## A table of density, density of states near the Fermi level and volume per atom for crystals of space group Pm that contain tin

Collected here are 15 crystals of space group Pm that contain tin together with their density, density of states near the Fermi level and volume per atom, as calculated in VASP with r2SCAN.

| crystal | density (g/cm³) | DOS within 0.2 eV of the Fermi level (states/eV per atom) | volume per atom (Å³) |
|---|---|---|---|
| Ni3Cu2AuSn2 | 10.902 | 0.495 | 14.042 |
| Co3PtSi2Sn2 | 9.187 | 0.541 | 15.035 |
| Nb3Co3Si2GeSn | 7.550 | 0.779 | 15.463 |
| Ni4SiSn3 | 8.255 | 0.303 | 15.565 |
| Nb3Ni3Si2GeSn | 7.466 | 0.533 | 15.620 |
| Cu2AgPd3Sn2 | 10.352 | 0.344 | 15.873 |
| CuAgPdSn | 10.089 | 0.341 | 16.316 |
| NiAg2Sn | 9.586 | 0.356 | 17.026 |
| NiCuAg4Sn2 | 9.610 | 0.339 | 17.087 |
| CuAg5Sn2 | 9.661 | 0.254 | 18.053 |
| Pt4SiSn3 | 12.975 | 0.255 | 18.630 |
| In3Ni3Sn2 | 8.329 | 0.410 | 18.890 |
| InCuAg4Sn2 | 9.023 | 0.285 | 19.491 |
| AgAuPd4Sn4 | 10.240 | 0.328 | 19.546 |
| Si3Ge3SnC | 4.527 | 0.118 | 19.847 |

Crystals with a higher density of states near the Fermi level tend to have a smaller volume per atom. In3Ni3Sn2 and Ni4SiSn3 provide a counterexample. The density of states near the Fermi level of In3Ni3Sn2 is higher (0.410 states/eV per atom against 0.303 states/eV per atom), but the volume per atom of In3Ni3Sn2 is larger (18.890 Å³ against 15.565 Å³). At 19.847 Å³, the volume per atom of Si3Ge3SnC is the largest in the table. At the other end stands Ni3Cu2AuSn2, whose volume per atom of 14.042 Å³ is the smallest.